# Films with (110) faces, calculated surface energy and mean nearest-neighbour distance

This table holds calculated surface energy and mean nearest-neighbour distance for 19 films with (110) faces. The calculations used PBEsol and were run in SIESTA 5.4.2.

\begin{tabular}{lrrrr}
\hline
crystal & crystal structure & film & surface energy (J/m²) & mean nearest-neighbour distance (Å) \\
\hline
CdPdO2(110) & Pmna & 7.0 Å & 1.176 & 2.022 \\
MgZnO2(110) & P4/mmm & 6.3 Å & 1.089 & 2.108 \\
CuCl(110) & zinc blende & 9.4 Å & 0.091 & 2.271 \\
CdO(110) & rock salt & 5.0 Å & 1.668 & 2.299 \\
Na2ClF(110) & P4/mmm & 5.3 Å & 0.137 & 2.416 \\
FeNi2Pt(110) & Pmmm & 4.2 Å & 2.398 & 2.428 \\
FeRu2Si(110) & Heusler & 4.2 Å & 2.757 & 2.477 \\
Al2NiRh(110) & P4/mmm & 6.3 Å & 2.030 & 2.482 \\
V(110) & bcc & 12.7 Å & 2.787 & 2.504 \\
TiZn(110) & CsCl type & 11.0 Å & 2.401 & 2.673 \\
MgPd(110) & CsCl type & 6.8 Å & 1.369 & 2.676 \\
YNiBi(110) & half-Heusler & 11.3 Å & 1.421 & 2.681 \\
LaAlGe(110) & I4\_1md & 4.6 Å & 1.140 & 2.687 \\
LiIn2Ru(110) & Heusler & 6.8 Å & 1.191 & 2.762 \\
LiAg2Sn(110) & Heusler & 9.3 Å & 0.855 & 2.782 \\
LuAu(110) & CsCl type & 14.8 Å & 1.438 & 2.936 \\
LiIn(110) & CsCl type & 14.2 Å & 0.581 & 2.941 \\
RbBr(110) & rock salt & 4.8 Å & 0.239 & 3.246 \\
BaTe(110) & rock salt & 4.9 Å & 0.528 & 3.282 \\
\hline
\end{tabular}

The surface energy does not follow the mean nearest-neighbour distance in any clear way in these data. For BaTe(110) the mean nearest-neighbour distance is 3.282 Å, the largest value here. For CdPdO2(110) it is 2.022 Å, the smallest value.